Point defects in crystals that contain oxygen: distance to the site's neighbours, change in volume per atom and maximum gap near the Fermi level

For 7 point defects in crystals that contain oxygen, the distance to the site's neighbours, change in volume per atom and maximum gap near the Fermi level were calculated with HSE06, using the unnamed code, and are given in the following table.

| crystal | crystal structure | defect | mean distance to neighbours (Å) | change in volume (%) | max. gap near the Fermi level (eV) |
|---|---|---|---|---|---|
| Cu2O | Pn-3m | Na-doped, cell of 24 atoms | 2.1414 | 2.514 | 2.0 |
| ZrO2 | P2_1/c | Zn-doped, cell of 24 atoms | 2.2229 | 0.265 | 3.2 |
| TiO2 | P4_2/mnm | Cr-doped, cell of 24 atoms | 1.9132 | -1.215 | 2.0 |
| CdSbO3 | R3 | Al-doped, cell of 40 atoms | 2.0676 | -1.980 | 2.1 |
| HfO2 | P2_1/c | Rh-doped, cell of 24 atoms | 2.1423 | -0.849 | 2.0 |
| SrCaO4 | C2 | Yb-doped, cell of 54 atoms | 2.4563 | 0.345 | 2.3 |
| BaWO4 | I4_1/a | Cs-doped, cell of 24 atoms | 2.9912 | 4.868 | 5.4 |

A larger maximum gap near the Fermi level goes, as a rule, with a larger distance to the site's neighbours. A counterexample is provided by Al-doped CdSbO3 and Rh-doped HfO2. The maximum gap near the Fermi level is 2.1 eV for Al-doped CdSbO3 and 2.0 eV for Rh-doped HfO2, so that of Al-doped CdSbO3 is larger. The distance to the site's neighbours is 2.0676 Å for Al-doped CdSbO3 and 2.1423 Å for Rh-doped HfO2, so that of Al-doped CdSbO3 is smaller.